For 14 crystals of space group P3m1, the product of resistivity and mean free path, c-axis Drude plasma energy and minimum optical phonon frequency were calculated with PBEsol in the unnamed plane-wave code, and the results are collected below. Unlike the other columns, the mean atomic mass is not calculated but taken from the chemical formula.

```
crystal,resistivity × mean free path (×10⁻¹⁶ Ω m²),mean atomic mass (u),c-axis Drude plasma energy (eV),min. optical phonon at Γ (cm⁻¹)
TiNbN,29.571,51.59,2.71,176
Al3NiAg,15.481,49.50,4.86,131
InAuPdSb,13.271,134.99,5.06,76
AuPd2SnSb,12.840,130.06,5.08,50
Ta2VCN2,12.839,75.48,1.21,122
InCuAu2,12.416,143.08,6.69,49
Ti2AlRu,11.804,55.95,2.32,98
InCu2Au,11.724,109.72,7.13,50
AgAuPd2Sn,10.536,127.28,5.50,76
InAu2Sn,10.174,156.87,7.95,66
TiAl2Rh,9.925,51.19,3.20,92
GaAuPdSn,9.692,122.96,6.33,76
CuAgSn3,9.070,105.51,8.63,57
HfTaC,8.402,123.82,4.55,115
```

The minimum optical phonon frequency and the c-axis Drude plasma energy largely run against each other: a higher minimum optical phonon frequency usually comes with a lower c-axis Drude plasma energy. Not every pair fits, however. Compared with Ti2AlRu, Al3NiAg has the higher minimum optical phonon frequency, 131 cm⁻¹ against 98 cm⁻¹, and still its c-axis Drude plasma energy of 4.86 eV is higher than the 2.32 eV of Ti2AlRu. The 7 crystals that contain gold have a mean minimum optical phonon frequency of 63 cm⁻¹, against 113 cm⁻¹ for the others.